For 8 crystals that contain oxygen, the longitudinal speed of sound and density were calculated with MACE-MPA-0 in MACE. The results are given in the following table.

| crystal | structure | longitudinal speed of sound (km/s) | density (g/cm³) |
|---|---|---|---|
| CsLiNb2O6 | P4/mmm | 7.35 | 5.2 |
| Ba3Sn2B6O16 | P-1 | 4.90 | 4.6 |
| Y2Si2O7 | P2_1/m | 6.81 | 3.9 |
| Ba2TaGaO6 | P4/mmm | 5.84 | 7.5 |
| ZrTiV2O8 | P1 | 7.16 | 4.6 |
| LaTiAlPbO6 | P4_2/mmc | 6.63 | 7.2 |
| Sr2WO4 | I4/mmm | 5.32 | 6.8 |
| Mg4HfTiO8 | C2/m | 7.31 | 4.7 |

The longitudinal speed of sound ranges from 4.90 km/s for Ba3Sn2B6O16 to 7.35 km/s for CsLiNb2O6. The values of density do not follow those of longitudinal speed of sound in any recognizable pattern here. Calculations of this kind do not establish whether all of these crystals can be made, and some of them exist only on paper.